## Computed density, minimum direct gap and mean nearest-neighbour distance for a set of crystals of two elements

For 13 crystals of two elements, the table reports the density, minimum direct gap and mean nearest-neighbour distance. All entries come from OFR2 calculations that we run in VASP.

```json
[
  {"crystal": "Li2O (antifluorite)", "density (g/cm³)": 2.1, "minimum direct gap (eV)": 5.71, "mean nearest-neighbour distance (Å)": 1.9761},
  {"crystal": "SiS2 (I-42d)", "density (g/cm³)": 2.4, "minimum direct gap (eV)": 3.22, "mean nearest-neighbour distance (Å)": 2.1391},
  {"crystal": "BP (R-3m)", "density (g/cm³)": 3.0, "minimum direct gap (eV)": 2.53, "mean nearest-neighbour distance (Å)": 1.8682},
  {"crystal": "SiSe2 (I-42d)", "density (g/cm³)": 4.0, "minimum direct gap (eV)": 2.61, "mean nearest-neighbour distance (Å)": 2.2903},
  {"crystal": "InP (wurtzite)", "density (g/cm³)": 4.8, "minimum direct gap (eV)": 0.82, "mean nearest-neighbour distance (Å)": 2.5450},
  {"crystal": "BAs (R-3m)", "density (g/cm³)": 5.1, "minimum direct gap (eV)": 2.11, "mean nearest-neighbour distance (Å)": 1.9137},
  {"crystal": "CdSe (P4_2/mnm)", "density (g/cm³)": 5.3, "minimum direct gap (eV)": 0.92, "mean nearest-neighbour distance (Å)": 2.6124},
  {"crystal": "CdSe (wurtzite)", "density (g/cm³)": 5.6, "minimum direct gap (eV)": 0.81, "mean nearest-neighbour distance (Å)": 2.6366},
  {"crystal": "La2Se3 (P-3m1)", "density (g/cm³)": 5.9, "minimum direct gap (eV)": 1.94, "mean nearest-neighbour distance (Å)": 2.9682},
  {"crystal": "GeTe (R3m)", "density (g/cm³)": 6.3, "minimum direct gap (eV)": 0.59, "mean nearest-neighbour distance (Å)": 2.8098},
  {"crystal": "La2O3 (P-3m1)", "density (g/cm³)": 6.8, "minimum direct gap (eV)": 3.96, "mean nearest-neighbour distance (Å)": 2.4180},
  {"crystal": "GaN (rock salt)", "density (g/cm³)": 7.4, "minimum direct gap (eV)": 2.79, "mean nearest-neighbour distance (Å)": 2.1112},
  {"crystal": "HfSe2 (Pca2_1)", "density (g/cm³)": 8.4, "minimum direct gap (eV)": 1.24, "mean nearest-neighbour distance (Å)": 2.6237}
]
```

A larger minimum direct gap mostly goes with a smaller mean nearest-neighbour distance in this set. La2O3 and BAs illustrate a departure: the minimum direct gap is 3.96 eV for La2O3 and 2.11 eV for BAs, but the mean nearest-neighbour distance of La2O3 (2.4180 Å) is larger than that of BAs (1.9137 Å). The largest minimum direct gap belongs to Li2O (5.71 eV) and the smallest minimum direct gap to GeTe (0.59 eV).